Calculations with PBE+D3 in SIESTA 5.4.2 gave the effective hole mass and lattice parameter a shown here. The set covers 6 crystals of space group P-4m2. The mean atomic mass is not a calculated result. It follows from the formula.

```
crystal     hole mass (mₑ)  mean atomic mass (u)   a (Å)
GaAlSb2              0.085                    85  4.3963
MgZn2HgTe4           0.212                   108  4.4310
MgZn2CdTe4           0.251                    97  4.4305
MgHgS2               0.390                    72  4.1628
MgZn2PbTe4           0.695                   109  4.4831
MgHgBr4              1.201                    91  4.0830
```

The lattice parameter a is largest for MgZn2PbTe4 and smallest for MgHgBr4. The two values are 4.4831 Å and 4.0830 Å. In most cases, where the mean atomic mass is higher, the lattice parameter a is larger. MgHgBr4 goes against this. Its mean atomic mass is higher than that of GaAlSb2 (91 u against 85 u). Yet its lattice parameter a is smaller (4.0830 Å against 4.3963 Å). Mean lattice parameter a: 4.4482 Å for the 3 crystals that contain tellurium, 4.2140 Å for the others.